### Crystals that contain oxygen: minimum direct gap and volume per atom

I calculated the minimum direct gap and volume per atom of 15 crystals that contain oxygen with LDA. The program used was VASP. The results are collected in the table.

| crystal | minimum direct gap (eV) | volume per atom (Å³) |
|---|---|---|
| GaPO4 (C222_1) | 4.61 | 13.26 |
| CaMoO4 (I4_1/a) | 3.34 | 12.20 |
| SrHfO3 (cubic perovskite) | 3.89 | 13.43 |
| ThGeO4 (I4_1/a) | 4.05 | 12.49 |
| ZrTiO4 (P-4m2) | 2.40 | 10.11 |
| TiO2 (C2) | 3.66 | 24.24 |
| V2O5 (P2_1/m) | 1.61 | 10.81 |
| MgZnCd2O4 (Amm2) | 0.39 | 13.43 |
| HfPbO3 (cubic perovskite) | 2.38 | 13.55 |
| BaSrHfTiO6 (Pmm2) | 2.53 | 12.90 |
| ZnSnO3 (R3c) | 1.38 | 11.03 |
| NaScO2 (R-3m) | 4.65 | 11.16 |
| NaNbO3 (Pnma) | 2.20 | 11.33 |
| HfTiO4 (P-4m2) | 2.40 | 9.95 |
| CeO2 (I4_1/amd) | 1.72 | 17.35 |

There is no obvious pattern linking the volume per atom to the minimum direct gap in these data. Among these crystals, the minimum direct gap is largest for NaScO2, with 4.65 eV. It is smallest for MgZnCd2O4, with 0.39 eV.